Crystals of space group I-42m that contain arsenic: isotopically pure lattice thermal conductivity at 300 K and lattice parameter a

Here we list 6 crystals of space group I-42m that contain arsenic together with their isotopically pure lattice thermal conductivity at 300 K and lattice parameter a. The values are results of PET-OMAD-S calculations that we run in UPET 0.3.1.

```
crystal    lattice thermal conductivity at 300 K, single isotopes (W/(m K))   a (Å)
B4Sb3As                                                              125.26  5.1129
Ga3AlAs4                                                              25.46  5.6697
Ga4SbAsP2                                                             23.43  5.6535
Al4As3P                                                               40.52  5.6245
Al4SbAsP2                                                             31.30  5.6879
In4SbAsP2                                                             13.84  6.0818
```

In most cases, a larger lattice parameter a goes together with a lower isotopically pure lattice thermal conductivity at 300 K. Compare Al4SbAsP2 with Ga4SbAsP2: Al4SbAsP2 has the larger lattice parameter a, 5.6879 Å against 5.6535 Å, while its isotopically pure lattice thermal conductivity at 300 K of 31.30 W/(m K) is higher than the 23.43 W/(m K) of Ga4SbAsP2. For lattice parameter a, the values run between 5.1129 Å for B4Sb3As and 6.0818 Å for In4SbAsP2.